**Crystals that contain oxygen: density, maximum atomic spin moment and degree of spin polarisation near the Fermi level**

The table below gives the density, maximum atomic spin moment and degree of spin polarisation near the Fermi level of 8 crystals that contain oxygen, calculated with r2SCAN+rVV10 in the unnamed plane-wave code.

| crystal | structure | density (g/cm³) | max. spin moment of an atom (μB) | degree of spin polarisation (%) |
|---|---|---|---|---|
| SrCuO2 | Cmcm | 5.717 | 0.6 | 64.57 |
| SrYFe2O5 | P4/mmm | 5.625 | 3.6 | 61.91 |
| SrVO3 | cubic perovskite | 5.514 | 0.9 | 88.23 |
| Ba2TaRuO6 | Fm-3m | 8.212 | 0.7 | 99.80 |
| SrLaFe2O5 | P4/mmm | 5.999 | 3.7 | 63.23 |
| ZnCuO2 | P-4m2 | 5.849 | 0.6 | 92.01 |
| ScRu2BiO6 | R3 | 7.798 | 0.6 | 93.78 |
| ScTi2BiO6 | R3 | 6.325 | 0.7 | 97.76 |

The values of degree of spin polarisation near the Fermi level span the interval between SrYFe2O5, with 61.91 %, and Ba2TaRuO6, with 99.80 %. On the whole, a higher degree of spin polarisation near the Fermi level goes with a higher density. The tendency does not hold for SrVO3 and SrLaFe2O5. Here the crystal with the higher degree of spin polarisation near the Fermi level, SrVO3 (88.23 % against 63.23 %), has the lower density (5.514 g/cm³ against 5.999 g/cm³). The mean degree of spin polarisation near the Fermi level is 69.48 % for the 4 crystals that contain strontium and 95.84 % for the remainder.

The calculations do not indicate whether all the crystals can be prepared, and some have so far existed only on paper.